This table holds 8 crystals of space group F-43m. Its columns give the Young's modulus, elastic constant C12, elastic constant C11 and elastic constant C44. All values came from GFN1-xTB calculations in tblite.

```
crystal    Young's modulus (GPa)  C12 (GPa)  C11 (GPa)  C44 (GPa)
MgZnGa4O8                  100.1         83      124.2      56.31
HfSi4GeN8                  265.8        138      305.0     121.28
Al2AsP                      86.2         55       97.1      45.27
MgGa4CdO8                   83.9         81      114.8      46.66
Si7PbC8                    300.9        136      303.5     155.68
Si5PbN8                    334.2        123      356.4     151.92
HfSi5N8                    276.4        143      335.4     117.07
LiZr4CuS8                   58.2         59       93.0      25.13
```

We saw a tendency in the table. Where the Young's modulus was higher, the elastic constant C44 was mostly higher too. The tendency failed for Al2AsP and MgGa4CdO8. Al2AsP had a higher Young's modulus (86.2 GPa against 83.9 GPa). But its elastic constant C44 of 45.27 GPa was lower than the 46.66 GPa of MgGa4CdO8. The mean Young's modulus was 294.3 GPa for the 4 crystals that contain silicon. It was 82.1 GPa for all other crystals.